# Calculated densities of states near the Fermi level of crystals that contain germanium

For 13 crystals that contain germanium, we calculated the densities of states near the Fermi level with LDA, using SIESTA, and gathered the results in the table. These calculations start from structures that had already been relaxed with another method, PBE. Mean atomic masses need no calculations of this kind, since the formula fixes them.

| crystal | structure | mean atomic mass (u) | DOS within 0.2 eV of the Fermi level (states/eV per atom) |
|---|---|---|---|
| GeAs2Te2S2 | I-4m2 | 77 | 0.56 |
| RhGe | Pnma | 88 | 0.49 |
| ScVGe4 | F222 | 64 | 0.45 |
| HfSi2Ge2C | P3m1 | 65 | 0.43 |
| Ni4Si3Ge | R3 | 49 | 0.36 |
| Na2Au2GePb | Cm | 120 | 0.28 |
| Pd2Pt2Si3Ge | Pm | 95 | 0.28 |
| Ni2Pt2Si3Ge | P4mm | 83 | 0.27 |
| Zr2SiGe | P2_1/m | 71 | 0.26 |
| PtGe | Pnma | 134 | 0.26 |
| Pd6SiGe2 | P3 | 90 | 0.22 |
| Si3Ge2Sn2C3 | R3m | 50 | 0.12 |
| SiGeC | C2/m | 38 | 0.07 |

Knowing the density of states near the Fermi level of a crystal here tells you little about its mean atomic mass. Of all the crystals here, GeAs2Te2S2 has the highest density of states near the Fermi level (0.56 states/eV per atom) and SiGeC the lowest (0.07 states/eV per atom).